### Current results on mean nearest-neighbour distance and band gap for crystals of space group R3m that contain sulfur

So far I have finished 14 crystals of space group R3m that contain sulfur. The table shows their mean nearest-neighbour distance and band gap, all calculated with r2SCAN in the unnamed code.

| crystal | mean nearest-neighbour distance (Å) | band gap (eV) |
|---|---|---|
| Zn5Te2S3 | 2.390 | 0.758 |
| MoTeS | 2.526 | 0.739 |
| AgSbS2 | 2.570 | 0.685 |
| Zr4SeS7 | 2.580 | 0.668 |
| Sn4Se7S | 2.679 | 0.653 |
| CdHgS2 | 2.552 | 0.511 |
| Cd5Te2S3 | 2.600 | 0.376 |
| ZnGaSbS | 2.435 | 0.235 |
| HfAgS2 | 2.618 | 0.000 |
| NbTeS | 2.589 | 0.000 |
| NbRe3Te4S4 | 2.497 | 0.000 |
| TiAgS2 | 2.536 | 0.000 |
| Cu3AgGe4P4S4 | 2.234 | 0.000 |
| Hg5Te2S3 | 2.615 | 0.000 |

I see no clear relation between mean nearest-neighbour distance and band gap in this table.